Computed volume per atom, density and band gap of crystals that contain beryllium

The volume per atom, density and band gap given here for 9 crystals that contain beryllium were obtained by calculation, using r2SCAN+D4 as implemented in VASP. The column with the mean atomic mass is derived from the formula of each crystal rather than calculated.

| crystal | volume per atom (Å³) | mean atomic mass (u) | density (g/cm³) | band gap (eV) |
|---|---|---|---|---|
| BeI2 (Ibam) | 35.1 | 87.60 | 4.14 | 4.31 |
| BeBr2 (Ibam) | 26.8 | 56.27 | 3.48 | 5.99 |
| BeTe (zinc blende) | 22.4 | 68.31 | 5.06 | 2.35 |
| BeCl2 (Ibam) | 22.0 | 26.64 | 2.01 | 7.13 |
| BeCl2 (CdI2 type) | 17.5 | 26.64 | 2.53 | 6.49 |
| Be4CdSe2S3 (R3m) | 17.4 | 40.26 | 3.85 | 2.54 |
| BeSe (zinc blende) | 17.1 | 43.99 | 4.28 | 3.11 |
| BeS (zinc blende) | 14.3 | 20.54 | 2.38 | 3.58 |
| BeO (zinc blende) | 6.8 | 12.51 | 3.05 | 7.79 |

The largest band gap in the table belongs to BeO, at 7.79 eV. The smallest belongs to BeTe, at 2.35 eV. In most cases, a crystal whose density is higher has a band gap that is smaller, although there are exceptions. Compare BeBr2 with BeS. Although BeBr2 has the higher density (3.48 g/cm³, against 2.38 g/cm³ for BeS), its band gap of 5.99 eV is larger than the 3.58 eV of BeS. The band gap decreases step by step along BeO 7.79 eV, BeS 3.58 eV, BeSe 3.11 eV, BeTe 2.35 eV, where one element is exchanged for the one below it in the same group.